# Density and volume per atom of crystals of space group R-3 that contain oxygen from calculation

The table lists 20 crystals of space group R-3 that contain oxygen with their density and volume per atom, calculated with PET-OMAD-S in UPET. Unlike the other columns, the mean atomic mass comes directly from the formula, not from the calculations.

| crystal | mean atomic mass (u) | density (g/cm³) | volume per atom (Å³) |
|---|---|---|---|
| Li8ZrO6 | 16.18 | 3.0 | 8.8 |
| Li8SnO6 | 18.01 | 3.4 | 8.7 |
| KNbO3 | 36.00 | 4.0 | 15.0 |
| Li8HfO6 | 22.00 | 4.2 | 8.7 |
| ZnCdC2O6 | 29.78 | 4.8 | 10.3 |
| YAlO3 | 32.78 | 4.9 | 11.2 |
| Li2MoGeO6 | 27.85 | 4.9 | 9.5 |
| Na2MoSnO6 | 35.66 | 5.0 | 11.7 |
| CaSnO3 | 41.36 | 5.2 | 13.3 |
| La2O3 | 65.16 | 5.7 | 18.9 |
| Zr3SnO8 | 43.36 | 6.3 | 11.4 |
| W3MoO12 | 52.47 | 6.3 | 13.7 |
| Ba2LaSbO6 | 63.13 | 6.5 | 16.2 |
| Ba2LaTaO6 | 69.05 | 7.1 | 16.1 |
| SrHfO3 | 62.82 | 7.2 | 14.5 |
| HfAg2MoO6 | 58.62 | 8.1 | 11.9 |
| AgBiO3 | 72.97 | 8.4 | 14.5 |
| HfZnO3 | 58.37 | 8.5 | 11.4 |
| Ru3WO8 | 51.25 | 8.9 | 9.6 |
| Ir3WO8 | 74.04 | 12.6 | 9.7 |

Ir3WO8 has the highest density in the table, 12.6 g/cm³, and Li8ZrO6 the lowest, 3.0 g/cm³. The density and the mean atomic mass tend to rise together: a higher density usually means a higher mean atomic mass. Ru3WO8 and La2O3 go against this tendency: Ru3WO8 has the higher density (8.9 g/cm³ against 5.7 g/cm³), yet its mean atomic mass, 51.25 u, is lower than that of La2O3, 65.16 u. Density is the ratio of mean atomic mass to volume per atom. The atoms of La2O3 are heavier than those of Ru3WO8, but the volume per atom is larger by more: 18.9 Å³ against 9.6 Å³. Hence La2O3 is the less dense crystal. A mean density of 9.3 g/cm³ holds for the 3 crystals that contain tungsten, against 5.7 g/cm³ for the rest.

Not all of these crystals have been made, and calculations like these cannot show whether they can be.